### Table of maximum gap near the Fermi level and defect formation energy: point defects in crystals that contain silicon

The table below lists the maximum gap near the Fermi level and defect formation energy of 10 point defects in crystals that contain silicon, all calculated with PBEsol in ABINIT 10.8.3.

| crystal | crystal structure | defect | max. gap near the Fermi level (eV) | defect formation energy (eV) |
|---|---|---|---|---|
| Si3Ge | R3m | Si-on-Ge antisite (site 1 of 2), cell of 32 atoms | 0.45 | 0.035 |
| SiC | P3m1 | C vacancy (site 4 of 5), cell of 39 atoms | 0.54 | 3.319 |
| SiGe3Sn2N8 | Cm | N vacancy (site 6 of 6), cell of 27 atoms | 1.15 | 1.858 |
| Cd2MoSiO7 | Cm | O vacancy (site 4 of 5), cell of 32 atoms | 1.29 | 5.415 |
| Si5GeN8 | Pm | N vacancy (site 1 of 8), cell of 27 atoms | 1.50 | 5.394 |
| SiGe2SnO8 | Immm | O vacancy (next to 1 Ge, 1 Si and 1 Sn), cell of 35 atoms | 1.77 | 4.418 |
| Si3Ge3N8 | P3 | H interstitial, cell of 29 atoms | 2.56 | 2.213 |
| Si3GeO8 | Cmmm | Ge-on-Si antisite (site 1 of 2), cell of 24 atoms | 3.73 | 3.347 |
| SiO2 | P3_121 | O interstitial, cell of 28 atoms | 4.59 | 2.049 |
| ZrHfSi2O8 | I-4m2 | Zr-on-Si antisite (site 2 of 2), cell of 36 atoms | 4.61 | 1.671 |

At the upper end of the maximum gap near the Fermi level range is the Zr-on-Si antisite in ZrHfSi2O8, with 4.61 eV. At the lower end is the Si-on-Ge antisite in Si3Ge, with 0.45 eV. The maximum gap near the Fermi level does not follow the defect formation energy in any obvious pattern within this set. Although the C vacancy in SiC and the Ge-on-Si antisite in Si3GeO8 match closely in defect formation energy, at 3.319 eV and 3.347 eV, they differ clearly in maximum gap near the Fermi level, at 0.54 eV and 3.73 eV.